Calculated lattice parameter a and density of crystals with the cubic perovskite structure that contain fluorine

Using VASP with PBE+D3(BJ), we computed the lattice parameter a and density for a set of 8 crystals with the cubic perovskite structure that contain fluorine, listed in the table that follows.

```
crystal	a (Å)	density (g/cm³)
LiMgF3	3.875	2.518
NaMgF3	3.910	2.897
MgAgF3	3.939	5.138
KMgF3	4.008	3.104
RbZnF3	4.159	4.798
CsMgF3	4.212	4.761
RbCdF3	4.471	4.737
CsTlF3	4.757	6.083
```

The density spans from 2.518 g/cm³ for LiMgF3 up to 6.083 g/cm³ for CsTlF3. Crystals with a higher density mostly have a larger lattice parameter a as well, though the trend is not strict. Compare MgAgF3 with RbCdF3: the density is higher for MgAgF3 (5.138 g/cm³ against 4.737 g/cm³), while the lattice parameter a is smaller (3.939 Å against 4.471 Å). Moving down a group changes the density in a steady upward way here: LiMgF3 2.518 g/cm³, NaMgF3 2.897 g/cm³, KMgF3 3.104 g/cm³.